I calculated the electronic permittivity, density, formation energy and mean nearest-neighbour distance for 17 crystals that contain boron with r2SCAN, using the unnamed code, and put the results in the table below.

```
crystal      structure  electronic relative permittivity  density (g/cm³)  formation energy (eV/atom)  mean nearest-neighbour distance (Å)
BAs        zinc blende                              9.32            5.201                     -0.1086                               2.0715
BAs           wurtzite                              9.15            5.206                     -0.0983                               2.0659
LiPbBO4            I-4                              4.18            5.884                     -1.8045                               1.6283
GaAg2BSe4          I-4                              7.97            5.785                     -0.3346                               2.2672
AlBN2           Pmc2_1                              4.50            3.397                     -1.2103                               1.6579
AlGaBN3           P3m1                              4.84            4.465                     -0.8647                               1.7325
Cu2B2SeS3           C2                              8.08            4.567                     -0.3882                               2.0412
LiBS2            I-42d                              5.10            2.302                     -0.9384                               2.0586
AuBS2            I-42d                              9.26            7.048                     -0.1492                               2.0918
AlBO3             R-3c                              3.04            3.601                     -2.9577                               1.4869
Ca4LiB3N6        Im-3m                              4.09            2.649                     -1.3449                               1.7410
LiSiBO4            I-4                              2.61            2.771                     -2.7734                               1.5705
RbBF4             Cmcm                              1.69            2.648                     -3.2294                               1.6404
B2AsP               Cm                              8.95            4.188                     -0.2687                               1.9881
BN            wurtzite                              4.46            3.495                     -1.3012                               1.5607
ScBN2           Pmc2_1                              6.69            3.600                     -1.1895                               1.7140
CuBS2            I-42d                              7.78            4.089                     -0.4657                               2.0271
```

There is a general tendency for the electronic permittivity to be higher where the formation energy is higher, with some exceptions. AlGaBN3 doesn't fit that tendency. Its formation energy is higher than that of ScBN2 (-0.8647 eV/atom against -1.1895 eV/atom), yet its electronic permittivity is lower (4.84 against 6.69). Taking the 3 crystals that contain arsenic as one group, their mean electronic permittivity is 9.14, while the other crystals average 5.31. The highest electronic permittivity here belongs to BAs (zinc blende), at 9.32. The lowest electronic permittivity belongs to RbBF4, at 1.69.